**Density of states near the Fermi level and work function of films with (100) faces**

The table below lists the density of states near the Fermi level and work function of 6 films with (100) faces, all calculated with PBEsol in VASP. The structures come from an earlier relaxation with PBE.

```
crystal       crystal structure    film  DOS within 0.2 eV of the Fermi level (states/eV per atom)  work function (eV)
Nb3Ga2(100)              P4/mbm   6.9 Å                                                       0.91                 4.3
Ga5Mo2(100)              P4/mbm  13.7 Å                                                       0.57                 4.6
WMo(100)                   Cmmm   7.9 Å                                                       1.34                 4.1
TaIrSi2(100)             Pmn2_1   6.2 Å                                                       0.64                 4.7
NiSi(100)                  Pnma  10.4 Å                                                       0.40                 4.9
NbNi3(100)               I4/mmm   7.3 Å                                                       1.05                 4.6
```

The highest density of states near the Fermi level belongs to WMo(100) (1.34 states/eV per atom) and the lowest to NiSi(100) (0.40 states/eV per atom). Crystals with a larger work function mostly have a lower density of states near the Fermi level. With a work function of 4.7 eV, TaIrSi2(100) outranks Ga5Mo2(100) at 4.6 eV. Its density of states near the Fermi level, however, comes out higher: 0.64 states/eV per atom for TaIrSi2(100) against 0.57 states/eV per atom for Ga5Mo2(100).